Formation energy and lattice parameter a across crystals of space group P6/mmm that contain gold

The table lists formation energy and lattice parameter a for 13 crystals of space group P6/mmm that contain gold, calculated with PBEsol in VASP 6.6.1. Mean atomic mass is not a calculated result. It follows from the formula.

```
crystal   formation energy (eV/atom)  mean atomic mass (u)  a (Å)
SrAu5                         −0.441                   179  5.585
EuAu5                         −0.441                   189  5.524
EuAg2Au3                      −0.345                   160  5.535
LiAu2                         −0.298                   134  4.648
CaHfAu10                      −0.160                   182  5.361
Ga2AuBi3                       0.071                   161  5.436
BaAu5                         −0.438                   187  5.742
CaAu5                         −0.402                   171  5.489
In2Ni3Au                      −0.044                   100  5.109
SrGa2Au3                      −0.483                   136  5.875
KYAu10                        −0.258                   175  5.528
AuC6                           0.410                    38  4.258
Ni3AuSn2                      −0.147                   102  5.200
```

Lattice parameter a is largest for SrGa2Au3, at 5.875 Å, and smallest for AuC6, at 4.258 Å. The table shows formation energy falling as lattice parameter a rises. Crystals with a larger lattice parameter a mostly have a lower formation energy. An exception: Ga2AuBi3 has a larger lattice parameter a than LiAu2 (5.436 Å, 4.648 Å), while its formation energy of 0.071 eV/atom is higher than the −0.298 eV/atom of LiAu2. Replacing one element by the next heavier one in its group raises lattice parameter a each time: CaAu5 5.489 Å, SrAu5 5.585 Å, BaAu5 5.742 Å. Ga2AuBi3 and CaAu5 have nearly the same lattice parameter a (5.436 Å, 5.489 Å) but clearly different formation energy (0.071 eV/atom, −0.402 eV/atom).